## Calculated bulk modulus and density for crystals of space group P6_3mc

Calculations with r2SCAN in the unnamed code gave the bulk modulus and density of the 11 crystals of space group P6_3mc listed here.

```
crystal    bulk modulus (GPa)  density (g/cm³)
NaHgP                    32.9             5.53
Ga2InN3                 170.5             6.44
Zn2CdS3                  70.0             4.39
AlGaInSb3                50.1             5.13
TaSiC2                  209.2             7.87
Ga2InP3                  78.6             4.36
CdO                     107.9             6.54
Zn2CdO3                 128.8             6.12
MoSiC2                  223.7             5.29
HgS                      58.3             7.41
MgZn2O3                 141.1             4.76
```

Of all entries, the density of TaSiC2 was highest (7.87 g/cm³), and that of Ga2InP3 was lowest (4.36 g/cm³). The density showed no clear dependence on bulk modulus across the table.